A table of mean nearest-neighbour distance and surface energy for films with (001) faces

The table lists the calculated mean nearest-neighbour distance and surface energy of 12 films with (001) faces, obtained at the PBEsol level with Quantum ESPRESSO.

| crystal | crystal structure | film | mean nearest-neighbour distance (Å) | surface energy (J/m²) |
|---|---|---|---|---|
| Cu(001) | fcc | 14.3 Å | 2.50 | 1.84 |
| Ti(001) | fcc | 14.2 Å | 2.80 | 1.79 |
| ZrO2(001) | P2_1/c | 7.8 Å | 1.99 | 1.44 |
| SnTe(001) | rock salt | 12.6 Å | 2.96 | 0.23 |
| SnO2(001) | Pa-3 | 10.2 Å | 2.04 | 1.62 |
| InN(001) | rock salt | 14.0 Å | 2.31 | 0.93 |
| Cs2Te(001) | Pnma | 11.4 Å | 3.65 | 0.17 |
| TiSi2(001) | Fddd | 4.2 Å | 2.47 | 2.07 |
| W2Mo(001) | Fmmm | 13.4 Å | 2.67 | 3.49 |
| ZrN(001) | rock salt | 20.5 Å | 2.24 | 1.61 |
| MoAs(001) | Pnma | 9.6 Å | 2.52 | 2.07 |
| HfTiO4(001) | P2_1 | 5.0 Å | 1.94 | 2.51 |

At one end of the range was Cs2Te(001), with a mean nearest-neighbour distance of 3.65 Å. At the other was HfTiO4(001), with 1.94 Å. Knowing the surface energy of a crystal here said little about its mean nearest-neighbour distance.